# Fermi velocity, net spin moment per atom and volume per atom of crystals that contain iron

Here are 7 crystals that contain iron. Their Fermi velocity, net spin moment per atom and volume per atom were calculated with PBE+rVV10L in VASP. The mean atomic mass column is taken from the formula, not calculated.

```json
[
  {"crystal": "FeNi", "structure": "P4/mmm", "mean atomic mass (u)": 57.3, "mean Fermi velocity (×10⁵ m/s)": 4.66, "net moment per atom (μB)": 1.61, "volume per atom (Å³)": 11.151},
  {"crystal": "FeCo", "structure": "CsCl type", "mean atomic mass (u)": 57.4, "mean Fermi velocity (×10⁵ m/s)": 3.85, "net moment per atom (μB)": 2.27, "volume per atom (Å³)": 11.353},
  {"crystal": "ZnCrAlFe", "structure": "P4mm", "mean atomic mass (u)": 50.1, "mean Fermi velocity (×10⁵ m/s)": 2.38, "net moment per atom (μB)": 1.20, "volume per atom (Å³)": 13.239},
  {"crystal": "ZnCrGaFe", "structure": "P4mm", "mean atomic mass (u)": 60.7, "mean Fermi velocity (×10⁵ m/s)": 2.64, "net moment per atom (μB)": 1.22, "volume per atom (Å³)": 13.294},
  {"crystal": "FePt", "structure": "P4/mmm", "mean atomic mass (u)": 125.5, "mean Fermi velocity (×10⁵ m/s)": 5.08, "net moment per atom (μB)": 1.63, "volume per atom (Å³)": 13.845},
  {"crystal": "ZnCrInFe", "structure": "P4mm", "mean atomic mass (u)": 72.0, "mean Fermi velocity (×10⁵ m/s)": 2.67, "net moment per atom (μB)": 1.30, "volume per atom (Å³)": 15.143},
  {"crystal": "ZnCrTlFe", "structure": "P4mm", "mean atomic mass (u)": 94.4, "mean Fermi velocity (×10⁵ m/s)": 2.60, "net moment per atom (μB)": 1.34, "volume per atom (Å³)": 15.754}
]
```

The volume per atom and the mean atomic mass tend to move together: larger volume per atom, higher mean atomic mass. Compare ZnCrAlFe and FeNi: the volume per atom of ZnCrAlFe is larger (13.239 Å³ against 11.151 Å³), while its mean atomic mass is lower (50.1 u against 57.3 u). Mean volume per atom: 14.357 Å³ for the 4 crystals that contain chromium, 12.116 Å³ for the others. ZnCrAlFe 13.239 Å³, ZnCrGaFe 13.294 Å³, ZnCrInFe 15.143 Å³, ZnCrTlFe 15.754 Å³: the volume per atom increases at each step down the group. The volume per atom ranges from 11.151 Å³ for FeNi to 15.754 Å³ for ZnCrTlFe.